## Computed effective electron mass and volume per atom of selected crystals that contain fluorine

Below are the effective electron mass and volume per atom of 16 crystals that contain fluorine, each obtained from a PBE+D3(BJ) calculation in the unnamed code.

| crystal | structure | electron mass (mₑ) | volume per atom (Å³) |
|---|---|---|---|
| As3PH16F4 | Cm | 0.597 | 24.8 |
| SbI3Cl5F3 | P1 | 1.728 | 30.3 |
| TaSbF8 | P2/m | 1.124 | 15.5 |
| AsP3H16F4 | Cm | 0.620 | 23.4 |
| SnBr2F2 | Cmmm | 0.387 | 28.3 |
| CuHClF | R3m | 0.367 | 17.4 |
| Ta2PtP3F3 | Cm | 0.523 | 16.1 |
| KF | rock salt | 0.548 | 19.1 |
| GeSnF8 | C2/m | 0.667 | 13.4 |
| GaAuF4 | Cmmm | 0.623 | 15.3 |
| AlAuF4 | Cmmm | 0.781 | 14.4 |
| ScAuF4 | Cmmm | 0.747 | 16.7 |
| YCuCl2F2 | P4mm | 0.428 | 17.7 |
| BiSbN2F2 | C2/c | 0.897 | 14.9 |
| LuCuCl2F2 | P4mm | 0.380 | 17.4 |
| ZnSnF6 | Pm | 0.474 | 13.3 |

The effective electron mass and the volume per atom show no consistent connection here. The largest volume per atom belongs to SbI3Cl5F3, at 30.3 Å³. The smallest volume per atom belongs to ZnSnF6, at 13.3 Å³. Whether each crystal can actually be made is not settled by these calculations. Some are known only on paper.